For 7 crystals that contain bismuth, the formation energy, volume per atom and density given below were calculated with PBE+D4 in CP2K 2026.2. The column of mean atomic mass is fixed by the composition and does not depend on the calculations.

```
crystal        structure  formation energy (eV/atom)  volume per atom (Å³)  mean atomic mass (u)  density (g/cm³)
BiAsO4            P2_1/c                     -1.1709                  13.8                  58.0              7.0
CuBiCl4             C2/m                     -0.7896                  25.5                  69.1              4.5
BiS3                 R3m                      0.0504                  24.1                  76.3              5.2
LiMgBi            P4/nmm                     -0.3705                  23.4                  80.1              5.7
Al2In2BiSbAs2       Pmm2                     -0.1005                  29.4                  95.5              5.4
BiSbSe3              R3m                     -0.3090                  27.3                 113.5              6.9
BiSb3Te4Se2           Cm                     -0.2069                  30.7                 124.3              6.7
```

No crystal in the table exceeds BiSb3Te4Se2 in volume per atom, at 30.7 Å³, and none falls below BiAsO4, at 13.8 Å³. Ordered by mean atomic mass, the crystals fall roughly into the same order of volume per atom.

One departure from this trend concerns LiMgBi and CuBiCl4. Although the mean atomic mass of LiMgBi is higher (80.1 u versus 69.1 u), its volume per atom is smaller (23.4 Å³ versus 25.5 Å³). The 3 crystals that contain antimony have a mean volume per atom of 29.1 Å³, the others one of 21.7 Å³.